### Computed values: maximum atomic spin moment and maximum gap near the Fermi level of point defects in crystals that contain oxygen

Below are the maximum atomic spin moment and maximum gap near the Fermi level of 8 point defects in crystals that contain oxygen. We calculated them with DSH, using the unnamed plane-wave code. Before these calculations, each crystal structure had been relaxed with HSE06.

```
crystal    crystal structure                      defect  max. spin moment of an atom (μB)  max. gap near the Fermi level (eV)
Ti4Bi2O11               C2/m   P-doped, cell of 34 atoms                             0.308                                1.79
ZrSiO4                I4_1/a  As-doped, cell of 24 atoms                             0.345                                2.50
PbTiO3                  P4mm  Ge-doped, cell of 30 atoms                             0.521                                1.29
HfO2                P4_2/nmc  Bi-doped, cell of 48 atoms                             0.171                                3.65
Ta2O5                   C2/c  Na-doped, cell of 28 atoms                             1.393                                3.78
Ca2VO3                  C2/m  Zr-doped, cell of 48 atoms                             2.469                                1.77
Si2N2O                Cmc2_1  Ir-doped, cell of 60 atoms                             0.490                                4.14
CaTiO3                  Pnma   P-doped, cell of 40 atoms                             0.447                                1.95
```

Ir-doped Si2N2O has the largest maximum gap near the Fermi level in the table, at 4.14 eV. Ge-doped PbTiO3 has the smallest maximum gap near the Fermi level, at 1.29 eV. These crystals show no clear relation between maximum atomic spin moment and maximum gap near the Fermi level. 3 crystals in the table contain titanium. Their mean maximum gap near the Fermi level is 1.68 eV. The rest average 3.17 eV.